# Density of states near the Fermi level and maximum atomic spin moment across a set of point defects in crystals that contain nickel

In Quantum ESPRESSO 7.5, with PBEsol, the density of states near the Fermi level and maximum atomic spin moment were calculated for 12 point defects in crystals that contain nickel, and the table reports the results.

| crystal | crystal structure | defect | DOS within 0.4 eV of the Fermi level (states/eV per atom) | max. spin moment of an atom (μB) |
|---|---|---|---|---|
| NiTe2 | CdI2 type | Mn-doped, cell of 27 atoms | 0.55 | 2.793 |
| Cr2NiO4 | spinel | Cr-on-Ni antisite, cell of 28 atoms | 0.56 | 2.397 |
| MnCoNi6 | P4/mmm | Ni vacancy (next to 4 Mn and 8 Ni), cell of 31 atoms | 1.15 | 3.263 |
| Ni2Pt | P-3m1 | 12.5% Al | 1.19 | 0.697 |
| MgNi2O4 | I4_1/a | 25% Mn | 0.36 | 2.422 |
| Ni2CuO4 | spinel | Ni vacancy, cell of 27 atoms | 0.63 | 0.114 |
| FeCo3Ni3Pt | Pmm2 | 16.7% Ir | 1.15 | 2.765 |
| CoNiSi | half-Heusler | Al-doped, cell of 24 atoms | 1.15 | 1.049 |
| MnFeCo3Ni3 | P-4m2 | 8.33% Cu | 1.12 | 2.823 |
| Co2NiPt | Pmmm | 25% Zn | 1.14 | 1.762 |
| FeNi2 | I4/mmm | Mn-doped, cell of 27 atoms | 1.01 | 2.849 |
| ScNi5 | P6/mmm | 10% Mn | 1.11 | 2.837 |

Among these crystals, the Ni vacancy in MnCoNi6 has the largest maximum atomic spin moment, at 3.263 μB, while the Ni vacancy in Ni2CuO4 has the smallest, at 0.114 μB. Between the maximum atomic spin moment and the density of states near the Fermi level, no clear relation can be seen in these results.